We calculated the maximum shift of a host atom and defect formation energy of 13 hydrogen interstitials. The method was PET-OMat-S. The program was UPET. The results are collected in the table below.

```
crystal   crystal structure                                                                       defect  max. shift of a host atom (Å)  defect formation energy (eV)
Y3Si2I                P-3m1                                             H interstitial, cell of 25 atoms                           0.19                          -0.2
AlAg                   P3m1                                             H interstitial, cell of 33 atoms                           0.04                           0.6
Al2Ru                I4/mmm                                             H interstitial, cell of 28 atoms                           0.19                           0.9
Co3NiSi8               Cmmm                                             H interstitial, cell of 25 atoms                           0.15                           1.0
AlSb               wurtzite  H interstitial, +2.25% biaxial strain in the (0001) plane, cell of 37 atoms                           0.86                           1.1
Si3Ge5                 P3m1                                             H interstitial, cell of 33 atoms                           0.48                           1.2
GaP                wurtzite                                             H interstitial, cell of 37 atoms                           0.55                           1.2
TaSiAs               P4/nmm                                             H interstitial, cell of 25 atoms                           0.12                           1.2
AlInO3                  R3c                                             H interstitial, cell of 41 atoms                           0.16                           1.4
MgZnO2                 P3m1   H interstitial, −1.5% biaxial strain in the (0001) plane, cell of 37 atoms                           0.40                           1.4
Hf2NbN3                Immm                                             H interstitial, cell of 31 atoms                           0.13                           1.6
TaC               rock salt                                             H interstitial, cell of 33 atoms                           0.14                           2.0
MgZnF4                 Cmmm      H interstitial, −2% biaxial strain in the (001) plane, cell of 25 atoms                           0.27                           2.9
```

The maximum shift of a host atom and the defect formation energy do not follow each other in any clear way. Knowing one does not tell you the other in this table. Which crystal has the largest maximum shift of a host atom? The answer is the H interstitial in AlSb, with 0.86 Å. The smallest maximum shift of a host atom is found for the H interstitial in AlAg, with 0.04 Å. Two points about the defects. They carry no charge. Their energies are for atoms exchanged with the pure elements.